**Formation energy and Fermi velocity of crystals of space group P4mm**

The table lists the formation energy and Fermi velocity of 12 crystals of space group P4mm. We calculate all values with rev-vdW-DF2 in VASP 6.6.1.

| crystal | formation energy (eV/atom) | mean Fermi velocity (×10⁵ m/s) |
|---|---|---|
| In2BiAs | 0.03 | 5.88 |
| CdPbSe2 | -0.31 | 5.38 |
| ZnSnSe2 | -0.25 | 4.97 |
| AlInPBr | -0.27 | 4.55 |
| Cu2TeS | -0.13 | 4.27 |
| Cu2SeS | -0.12 | 4.00 |
| Fe2AsCl | -0.11 | 2.83 |
| Fe2SeS | -0.46 | 2.73 |
| Mn2TeSe | -0.17 | 2.65 |
| Fe2TeSe | -0.14 | 2.64 |
| Fe2PCl | -0.14 | 2.32 |
| Cr2TeSe | -0.11 | 2.22 |

For this set of crystals, knowing the formation energy tells us little about the Fermi velocity.